**Crystals that contain germanium: density and mean nearest-neighbour distance**

Here we have calculated the density and mean nearest-neighbour distance for 7 crystals that contain germanium, using revPBE+D3 as the method and SIESTA as the program, and collected the results in a table. We should keep in mind that the mean atomic mass is fixed by the formula and is therefore not a calculated result.

```
crystal  structure  mean atomic mass (u)  density (g/cm³)  mean nearest-neighbour distance (Å)
In4GeO8       C2/m                 50.76             6.16                               2.0490
GeSn3O8       Pmmm                 46.40             6.34                               2.0342
GeSnO4      I4_1md                 42.56             6.20                               1.9488
Ga4GeO8       C2/m                 36.89             5.40                               1.8861
GeO2        rutile                 34.88             5.84                               1.9169
GeO2          Pbcn                 34.88             5.98                               1.9077
Al4GeO8       C2/m                 23.73             3.91                               1.8136
```

As a rule of thumb for this table, a larger mean nearest-neighbour distance mostly comes with a higher density, even if not every pair of crystals follows it. Not every pair follows the trend, however. In4GeO8 has a larger mean nearest-neighbour distance than GeSn3O8, with 2.0490 Å compared with 2.0342 Å, but its density of 6.16 g/cm³ is lower than the 6.34 g/cm³ of GeSn3O8. The series Al4GeO8 3.91 g/cm³, Ga4GeO8 5.40 g/cm³, In4GeO8 6.16 g/cm³ replaces one element by the next one down its group, and the density increases with each replacement.